This section reports the band gaps of 12 crystals of four elements. The values were calculated with ABINIT, using revPBE. The geometries were taken from an earlier relaxation with PBE. No calculation is involved in the mean atomic mass, which is determined by the formula.

```
crystal             mean atomic mass (u)  band gap (eV)
NiPdRh4S8 (F-43m)                  59.52           0.00
ZrNbCN (P4/mmm)                    52.54           0.00
Ru2Sb2TeS (P2_1)                  100.89           0.71
HfSi2GeO8 (I-4m2)                  36.27           1.34
SrCaTi2O6 (P4mm)                   31.94           1.85
Cs4Sn3PbI12 (Pm)                  130.89           2.18
Cs2SnPbI6 (Pmn2_1)                135.31           2.28
CsGaTeS (Cc)                       90.57           2.29
Cs4SnPb3I12 (Pm)                  139.74           2.30
NbInPb2O6 (Amm2)                   71.81           2.74
BaCaZr2O6 (P4/mmm)                 45.59           3.29
Li2TaNbO6 (R3)                     38.37           4.15
```

Separating the 5 crystals that contain oxygen from the others gives mean band gaps of 2.67 eV and 1.39 eV, respectively. No clear relation between mean atomic mass and band gap is apparent in this table. Band gaps calculated with revPBE are usually smaller than measured ones.